**Crystals of space group I-4: calculated lattice parameter a and band gap**

Below, 10 crystals of space group I-4 are listed together with their lattice parameter a and band gap, which were obtained from vdW-DF3-opt2 calculations in Quantum ESPRESSO. The mean atomic mass in the table is not a result of the calculations but follows from the formula.

```json
[
  {"crystal": "GaInCdSiAs4", "mean atomic mass (u)": 78.09, "a (Å)": 5.937, "band gap (eV)": 0.0},
  {"crystal": "Cu2HgSnS4", "mean atomic mass (u)": 71.83, "a (Å)": 5.548, "band gap (eV)": 0.0},
  {"crystal": "MgCu2SnS4", "mean atomic mass (u)": 49.79, "a (Å)": 5.466, "band gap (eV)": 0.2},
  {"crystal": "Cd4TeSeS2", "mean atomic mass (u)": 90.04, "a (Å)": 6.123, "band gap (eV)": 0.5},
  {"crystal": "Mg2SiGeAs4", "mean atomic mass (u)": 56.13, "a (Å)": 5.967, "band gap (eV)": 0.9},
  {"crystal": "MgZnGaAgS4", "mean atomic mass (u)": 49.44, "a (Å)": 5.646, "band gap (eV)": 1.7},
  {"crystal": "Si5SnN8", "mean atomic mass (u)": 26.51, "a (Å)": 6.634, "band gap (eV)": 3.1},
  {"crystal": "ZrSi5N8", "mean atomic mass (u)": 24.55, "a (Å)": 6.713, "band gap (eV)": 3.3},
  {"crystal": "HfSi5N8", "mean atomic mass (u)": 30.78, "a (Å)": 6.703, "band gap (eV)": 3.4},
  {"crystal": "Si5GeN8", "mean atomic mass (u)": 23.22, "a (Å)": 6.525, "band gap (eV)": 3.5}
]
```

The largest lattice parameter a in the table is found for ZrSi5N8 (6.713 Å), the smallest for MgCu2SnS4 (5.466 Å). A tendency is seen for the lattice parameter a to rise with the band gap: a larger band gap mostly goes with a larger lattice parameter a.

This tendency is not followed by MgZnGaAgS4 and Cd4TeSeS2. Although MgZnGaAgS4 has the larger band gap (1.7 eV, compared with 0.5 eV for Cd4TeSeS2), its lattice parameter a of 5.646 Å is smaller than the 6.123 Å of Cd4TeSeS2. Averaged over the 4 crystals that contain nitrogen, the lattice parameter a is 6.644 Å, while the remaining crystals average 5.781 Å.